## Crystals of space group I-4: elastic constant C12, elastic constant C11 and effective hole mass

This table collects calculated elastic constant C12, elastic constant C11 and effective hole mass for 18 crystals of space group I-4. The calculations were carried out in the unnamed code with PBEsol.

| crystal | C12 (GPa) | C11 (GPa) | hole mass (mₑ) |
|---|---|---|---|
| Si4SnC5 | 94.0 | 382.7 | 0.480 |
| LiAgB2Te4 | 38.0 | 84.3 | 0.317 |
| Be2SiSnP4 | 58.2 | 145.1 | 0.258 |
| Al4SeC2S | 78.7 | 169.3 | 0.433 |
| MgZnCd2Se4 | 46.6 | 67.4 | 0.256 |
| AlAg2BS4 | 76.6 | 115.6 | 0.838 |
| ZnCuAgGeS4 | 65.7 | 99.7 | 0.205 |
| AlAgSiSe4 | 24.2 | 55.8 | 0.973 |
| Ga2CdSe4 | 23.4 | 53.2 | 0.275 |
| MgBeGe2As4 | 48.9 | 95.0 | 0.159 |
| MgZn4O5 | 109.5 | 181.7 | 0.572 |
| Al5Sb4As | 36.2 | 91.7 | 0.188 |
| Mg2GeSnAs4 | 42.3 | 76.4 | 0.134 |
| BeAg2SnS4 | 63.8 | 92.5 | 0.466 |
| GaCu2BSe4 | 65.2 | 118.3 | 0.369 |
| Si4GeC5 | 93.5 | 416.6 | 0.468 |
| HfSi4C5 | 131.2 | 318.9 | 1.239 |
| Al4GaAs5 | 44.6 | 117.0 | 0.205 |

There is a general tendency for the elastic constant C11 to be higher where the elastic constant C12 is higher. BeAg2SnS4 goes against this. Its elastic constant C12 is higher than that of Al4GaAs5 (63.8 GPa against 44.6 GPa), yet its elastic constant C11 is lower (92.5 GPa against 117.0 GPa). A further exception is found with MgZnCd2Se4 and Al5Sb4As. Here MgZnCd2Se4 has the higher elastic constant C12 (46.6 GPa against 36.2 GPa), yet its elastic constant C11 is lower than that of Al5Sb4As (67.4 GPa against 91.7 GPa).